### Calculated mean nearest-neighbour distance, density of states near the Fermi level and density of crystals of space group Cmme

Listed here are 7 crystals of space group Cmme together with their mean nearest-neighbour distance, density of states near the Fermi level and density, which were computed with PBE using VASP. Calculations with PBE generally produce volumes somewhat above the measured ones and, as a result, densities somewhat below them.

```
crystal	mean nearest-neighbour distance (Å)	DOS within 0.2 eV of the Fermi level (states/eV per atom)	density (g/cm³)
Hg3BiAs	2.900	0.341	10.169
Cd3BiAs	2.830	0.347	6.907
Cd3SbP	2.742	0.287	5.900
Cd3AsP	2.725	0.198	5.702
InAuSe	2.623	0.204	6.232
Zn3BiAs	2.623	0.251	6.551
Cu3Rh	2.518	0.740	9.501
```

The density and the density of states near the Fermi level tend to rise together: where the density is higher, the density of states near the Fermi level is mostly higher too. The tendency does not hold for every pair. Hg3BiAs has the higher density (10.169 g/cm³ against 6.907 g/cm³ for Cd3BiAs), yet its density of states near the Fermi level of 0.341 states/eV per atom is lower than that of Cd3BiAs, at 0.347 states/eV per atom. Among the entries, Cu3Rh has the highest density of states near the Fermi level at 0.740 states/eV per atom, while Cd3AsP has the lowest, at 0.198 states/eV per atom.